# Crystals of space group I4/mmm: lattice parameter a and elastic constant C11

Below are lattice parameter a and elastic constant C11 of 8 crystals of space group I4/mmm, calculated with r2SCAN+rVV10 using VASP.

```
crystal,a (Å),C11 (GPa)
Al2Ru,3.12,330.9
Mg,3.65,35.4
Au,3.49,148.9
Zr2Pd,3.33,216.1
Hf2Pd,3.26,246.9
PdBi2,3.38,96.5
TaSi2,3.26,294.5
HgCl,4.41,24.1
```

As a rule, the entries with a higher elastic constant C11 are those with a smaller lattice parameter a. The trend does not hold for Au and PdBi2. Although the elastic constant C11 of Au is higher (148.9 GPa versus 96.5 GPa), its lattice parameter a is larger (3.49 Å versus 3.38 Å). Elastic constant C11 ranges from 24.1 GPa for HgCl up to 330.9 GPa for Al2Ru.